### Computed electron affinity, ionisation energy, band gap and surface energy for a set of films that contain lithium

This table collects the electron affinity, ionisation energy, band gap and surface energy of 10 films that contain lithium. The values come from LDA calculations carried out in GPAW 26.7.0.

| crystal | crystal structure | film | electron affinity (eV) | ionisation energy (eV) | band gap (eV) | surface energy (J/m²) |
|---|---|---|---|---|---|---|
| LiCl(110) | rock salt | 9.0 Å | 1.792 | 6.71 | 4.9 | 0.48 |
| LiBr(001) | rock salt | 8.1 Å | 1.838 | 6.70 | 4.9 | 0.22 |
| Li2LuCl5(100) | I4/m | 8.1 Å | 4.252 | 7.68 | 3.4 | 0.50 |
| LiAgS(100) | Cmcm | 9.0 Å | 3.365 | 5.40 | 2.0 | 0.44 |
| LiBSe2(11-20) | P3m1 | 8.8 Å | 3.365 | 4.61 | 1.2 | -0.23 |
| LiBeAs(001) | P4/nmm | 12.1 Å | 2.315 | 3.40 | 1.1 | 0.42 |
| SrLiSb(010) | Pnma | 4.7 Å | 2.778 | 3.48 | 0.7 | 0.75 |
| Li2Bi2Se3S(100) | Imm2 | 11.2 Å | 4.328 | 5.02 | 0.7 | 0.31 |
| LiZrSiP(100) | P4/nmm | 3.5 Å | 3.594 | 3.97 | 0.4 | 1.71 |
| LiSbSe2(010) | Cm | 11.2 Å | 4.711 | 4.91 | 0.2 | 0.29 |

Where the band gap is larger, the electron affinity is mostly smaller. Li2LuCl5(100) and SrLiSb(010) depart from this. Li2LuCl5(100) has the larger band gap (3.4 eV against 0.7 eV), yet its electron affinity is larger (4.252 eV against 2.778 eV).